### Results for crystals of three elements: formation energy, mean nearest-neighbour distance and minimum direct gap

Using VASP with rSCAN, we computed formation energy, mean nearest-neighbour distance and minimum direct gap for 10 crystals of three elements. The values follow. Unlike the other columns, the mean atomic mass follows from the formula alone.

```
crystal	structure	mean atomic mass (u)	formation energy (eV/atom)	mean nearest-neighbour distance (Å)	minimum direct gap (eV)
In4As3P	Amm2	89	-0.3757	2.602	0.2
HgPt3O6	Cmmm	88	-0.6608	2.040	0.3
SrSn3Te4	Pm-3m	119	-0.6786	3.236	0.4
Hf3Si5C8	P-4	48	-0.1896	1.949	0.8
AlBP2	P-4m2	25	-0.3485	2.117	1.0
Tl3AsO3	R3m	105	-0.9565	2.127	2.2
ScB3N4	P-43m	17	-0.7747	1.692	4.0
LaLuO3	P3m1	72	-3.8253	2.262	4.9
AlBN2	P3m1	16	-1.1564	1.639	5.7
MgSiO3	R3c	20	-2.9231	1.801	6.5
```

A larger minimum direct gap mostly goes with a lower formation energy. This does not hold for Hf3Si5C8 and In4As3P. Although Hf3Si5C8 has the larger minimum direct gap (0.8 eV against 0.2 eV), its formation energy of -0.1896 eV/atom is higher than the -0.3757 eV/atom of In4As3P.

With -0.1896 eV/atom, Hf3Si5C8 tops the table in formation energy. At the bottom is LaLuO3, with -3.8253 eV/atom. Crystals that contain oxygen (4 in all) average -2.0914 eV/atom in formation energy, against -0.5873 eV/atom for the remaining ones.